Results for chlorine-doped crystals: distance to the site's neighbours and change in volume per atom

For 8 chlorine-doped crystals, we calculated the distance to the site's neighbours and change in volume per atom with PBE, using the unnamed code. The results are collected in the table.

| crystal | crystal structure | defect | mean distance to neighbours (Å) | change in volume (%) |
|---|---|---|---|---|
| Cr4AlCuTe8 | F-43m | Cl-doped, cell of 28 atoms | 2.944 | 0.3 |
| CdS | P6_3mc | Cl-doped, cell of 48 atoms | 2.818 | 1.4 |
| MgZnSe2 | P4/mmm | Cl-doped, cell of 32 atoms | 2.813 | 0.3 |
| Y2O3 | C2/m | Cl-doped, cell of 30 atoms | 2.773 | 3.0 |
| MgZnSeS | P3m1 | Cl-doped, cell of 48 atoms | 2.658 | 1.6 |
| MnO | R-3m | Cl-doped, cell of 28 atoms | 2.523 | 3.7 |
| TaNO | P2_1/c | Cl-doped, cell of 24 atoms | 2.376 | 4.1 |
| TiNbInC | P-6m2 | Cl-doped, cell of 32 atoms | 2.347 | 2.3 |

Crystals with a larger distance to the site's neighbours tend to have a smaller change in volume per atom. Cl-doped MnO and Cl-doped TiNbInC go against this tendency. The distance to the site's neighbours is 2.523 Å for Cl-doped MnO and 2.347 Å for Cl-doped TiNbInC, so it is larger for Cl-doped MnO, but the change in volume per atom of Cl-doped MnO is larger: 3.7 % compared with 2.3 %. Of all crystals in the table, Cl-doped Cr4AlCuTe8 has the largest distance to the site's neighbours (2.944 Å), and Cl-doped TiNbInC has the smallest distance to the site's neighbours (2.347 Å).